Point defects in crystals that contain zinc: computed maximum gap near the Fermi level, substitution energy and change in volume per atom

Below you find the maximum gap near the Fermi level, substitution energy and change in volume per atom for 6 point defects in crystals that contain zinc. The numbers are calculated values. We used r2SCAN in the unnamed code.

| crystal | crystal structure | defect | max. gap near the Fermi level (eV) | substitution energy (eV) | change in volume (%) |
|---|---|---|---|---|---|
| ZnSb | Pbca | Ge-doped, cell of 32 atoms | 0.31 | 0.79 | −1.43 |
| Cu2ZnSnSe4 | I-42m | Zr-doped, cell of 40 atoms | 0.26 | −2.39 | −0.14 |
| ZnSe | wurtzite | Ag-doped, cell of 36 atoms | 1.70 | 2.21 | 0.74 |
| InGaZnO4 | R3m | Cd-doped, cell of 49 atoms | 1.67 | 1.04 | 1.29 |
| Zn3Ga2Se6 | R3 | In-doped, cell of 33 atoms | 1.50 | 1.58 | 2.57 |
| Zn3Cd3TeSe5 | P3m1 | I-doped, cell of 36 atoms | 0.88 | 1.50 | 3.23 |

Crystals with a higher substitution energy tend to have a larger maximum gap near the Fermi level as well. In-doped Zn3Ga2Se6 and Cd-doped InGaZnO4 break the pattern. In-doped Zn3Ga2Se6 has the higher substitution energy, at 1.58 eV against 1.04 eV. Its maximum gap near the Fermi level, 1.50 eV, is smaller than the 1.67 eV of Cd-doped InGaZnO4. Ag-doped ZnSe has the highest substitution energy in the table, at 2.21 eV. Zr-doped Cu2ZnSnSe4 has the lowest substitution energy, at −2.39 eV. Each defect is neutral. Its energy is counted for atoms exchanged with the pure elements.